**The maximum shift of a host atom and density of states near the Fermi level of point defects in crystals that contain nitrogen**

Listed below are the maximum shift of a host atom and density of states near the Fermi level of 7 point defects in crystals that contain nitrogen, as calculated in Quantum ESPRESSO 7.5 with PBEsol.

| crystal | crystal structure | defect | max. shift of a host atom (Å) | DOS within 0.4 eV of the Fermi level (states/eV per atom) |
|---|---|---|---|---|
| ZrTiN2 | R-3m | N vacancy, cell of 27 atoms | 0.121 | 0.40 |
| HfTiN2 | Pmmn | Ti vacancy, cell of 31 atoms | 0.105 | 0.35 |
| MoN | P6_3/mmc | O interstitial, cell of 33 atoms | 0.327 | 0.36 |
| Hf4CN3 | Pm-3m | Hf vacancy (next to 6 N), cell of 31 atoms | 0.079 | 0.22 |
| In2BP2N | P3m1 | In-on-P antisite (4-fold site), cell of 24 atoms | 1.300 | 0.16 |
| ZrN | rock salt | N interstitial, cell of 33 atoms | 0.300 | 0.31 |
| Zr2CN | P4/mmm | N vacancy, cell of 31 atoms | 0.097 | 0.25 |

Among these crystals, the maximum shift of a host atom is largest for the In-on-P antisite in In2BP2N (1.300 Å) and smallest for the Hf vacancy in Hf4CN3 (0.079 Å). Within this table, the density of states near the Fermi level and the maximum shift of a host atom show no clear relation to each other.